Mean nearest-neighbour distance, effective hole mass and maximum zone-centre phonon frequency without LO shift across a set of crystals that contain yttrium

Calculated values of mean nearest-neighbour distance, effective hole mass and maximum zone-centre phonon frequency without LO shift for 17 crystals that contain yttrium are collected in the table. The calculations used PBEsol in VASP.

| crystal | mean nearest-neighbour distance (Å) | hole mass (mₑ) | max. phonon at Γ, no LO shift (cm⁻¹) |
|---|---|---|---|
| LaYH6O6 (P-6) | 1.192 | 0.985 | 3659.96 |
| YAlO3 (Imma) | 1.955 | 0.972 | 759.94 |
| Y2H2C (I-4m2) | 2.192 | 0.410 | 1525.30 |
| YScAl2O6 (P-3m1) | 1.921 | 1.138 | 813.97 |
| YAsO4 (I4_1/a) | 1.820 | 1.743 | 800.62 |
| Na3CaYS4 (P-43m) | 2.679 | 1.366 | 311.98 |
| LuYO3 (R-3c) | 2.157 | 0.855 | 652.98 |
| YGa2N3 (P3m1) | 1.991 | 1.025 | 698.23 |
| YInCO (P6_3mc) | 2.216 | 0.504 | 561.19 |
| YGaN2 (I4_1/amd) | 2.042 | 0.525 | 632.04 |
| YInN2 (P-3m1) | 2.372 | 0.437 | 576.59 |
| YV2AlO8 (I-4) | 1.799 | 1.632 | 831.87 |
| Y2ScAlO6 (P-6m2) | 2.009 | 1.406 | 824.96 |
| YGaN2 (I-42d) | 2.044 | 1.014 | 633.33 |
| Y2CdSe4 (P3m1) | 2.649 | 1.562 | 314.12 |
| Y2Se3 (P-3m1) | 2.822 | 0.258 | 205.50 |
| LuYV2O8 (I-4) | 1.825 | 2.030 | 827.25 |

Of the crystals in the table, LaYH6O6 has the highest maximum zone-centre phonon frequency without LO shift, 3659.96 cm⁻¹, and Y2Se3 the lowest maximum zone-centre phonon frequency without LO shift, 205.50 cm⁻¹. On the whole, the crystals with a higher maximum zone-centre phonon frequency without LO shift are those with a smaller mean nearest-neighbour distance, with some exceptions. Compare Y2H2C with YAlO3: Y2H2C has the higher maximum zone-centre phonon frequency without LO shift, 1525.30 cm⁻¹ against 759.94 cm⁻¹, and still its mean nearest-neighbour distance (2.192 Å) is larger than that of YAlO3 (1.955 Å).